## Minimum direct gap and shortest interatomic distance of crystals that contain oxygen

Below, 13 crystals that contain oxygen are listed together with their minimum direct gap and shortest interatomic distance. All values were computed in the unnamed code with PBEsol.

<table>
<tr><th>crystal</th><th>structure</th><th>minimum direct gap (eV)</th><th>shortest distance (Å)</th></tr>
<tr><td>PbO</td><td>P4/nmm</td><td>1.97</td><td>2.309</td></tr>
<tr><td>Al2O3</td><td>corundum</td><td>6.03</td><td>1.861</td></tr>
<tr><td>LaGaO3</td><td>R-3c</td><td>3.84</td><td>1.974</td></tr>
<tr><td>MgSnO3</td><td>R-3</td><td>2.94</td><td>2.039</td></tr>
<tr><td>K2NiO2</td><td>I4/mmm</td><td>0.83</td><td>1.683</td></tr>
<tr><td>CaO</td><td>rock salt</td><td>3.92</td><td>2.384</td></tr>
<tr><td>NaLaO2</td><td>R-3m</td><td>4.35</td><td>2.423</td></tr>
<tr><td>KTaO3</td><td>cubic perovskite</td><td>2.75</td><td>1.993</td></tr>
<tr><td>MgAl2O4</td><td>spinel</td><td>5.22</td><td>1.923</td></tr>
<tr><td>Ta2O5</td><td>Pmmn</td><td>2.85</td><td>1.881</td></tr>
<tr><td>BaO</td><td>CsCl type</td><td>1.75</td><td>2.837</td></tr>
<tr><td>CaO</td><td>NiAs type</td><td>3.77</td><td>2.393</td></tr>
<tr><td>PbO2</td><td>rutile</td><td>0.06</td><td>2.174</td></tr>
</table>

No crystal in the table exceeds the shortest interatomic distance of BaO (2.837 Å), and none falls below that of K2NiO2 (1.683 Å). The minimum direct gap shows no systematic dependence on the shortest interatomic distance for these crystals. For Al2O3 and Ta2O5, the shortest interatomic distance is almost the same (1.861 Å versus 1.881 Å), whereas the minimum direct gap differs clearly (6.03 eV versus 2.85 eV).